Calculated minimum optical phonon frequency, maximum zone-centre phonon frequency without LO shift and bulk modulus of crystals of four elements

The table lists the minimum optical phonon frequency, maximum zone-centre phonon frequency without LO shift and bulk modulus of 8 crystals of four elements, calculated with PBEsol in VASP 6.6.1.

| crystal | structure | min. optical phonon at Γ (cm⁻¹) | max. phonon at Γ, no LO shift (cm⁻¹) | bulk modulus (GPa) |
|---|---|---|---|---|
| NaAgHgTe2 | P-4m2 | 32 | 199 | 39 |
| In6Sb2AsP3 | Cm | 41 | 299 | 54 |
| Al2GaSbP2 | Cm | 72 | 434 | 72 |
| Al2InSbN2 | I-4m2 | 79 | 647 | 104 |
| Li4YTaO6 | C2 | 96 | 751 | 106 |
| AlGaInN3 | Imm2 | 127 | 685 | 172 |
| TaAlMoC | P-6m2 | 69 | 670 | 202 |
| TaNbW2Si8 | Cmm2 | 104 | 407 | 210 |

Where the minimum optical phonon frequency is higher, the bulk modulus is mostly higher as well. Al2InSbN2 and TaAlMoC run against the tendency. Al2InSbN2 has the higher minimum optical phonon frequency, 79 cm⁻¹ against 69 cm⁻¹, yet the lower bulk modulus, 104 GPa against 202 GPa. The bulk modulus ranges from 39 GPa for NaAgHgTe2 to 210 GPa for TaNbW2Si8. The bulk modulus averages 173 GPa among the 3 crystals that contain tantalum and 88 GPa among the others.